Crystals of space group P3m1, with computed mean nearest-neighbour distance, formation energy and density

Listed below are the mean nearest-neighbour distance, formation energy and density of 10 crystals of space group P3m1. None of the values is taken from experiment: each was calculated with r2SCAN, with GPAW used for the runs.

```
crystal,mean nearest-neighbour distance (Å),formation energy (eV/atom),density (g/cm³)
LaLuO3,2.2843,-3.68,8.2
Mg4Se3S,2.5241,-1.52,3.0
HfTi2W3N6,2.1707,-0.92,12.3
Zn4Te2SeS,2.4683,-0.69,5.3
InHgPt,2.7451,-0.31,12.8
Al3In3Sb2N4,2.2272,-0.13,5.5
In6Sb2P3N,2.5167,-0.11,5.4
Si3Ge3Sn2,2.4463,0.10,4.6
Ge5Sn2C,2.3537,0.33,5.7
Si3Sn4C,2.4314,0.65,4.8
```

- At one end of the range lies Si3Sn4C, whose formation energy of 0.65 eV/atom is the highest in the table. At the other end lies LaLuO3, with −3.68 eV/atom.
- If the crystals are sorted by formation energy, the values of density show no recognisable trend.
- For the 3 crystals that contain tin, the formation energy averages 0.36 eV/atom. The remaining crystals average −1.05 eV/atom.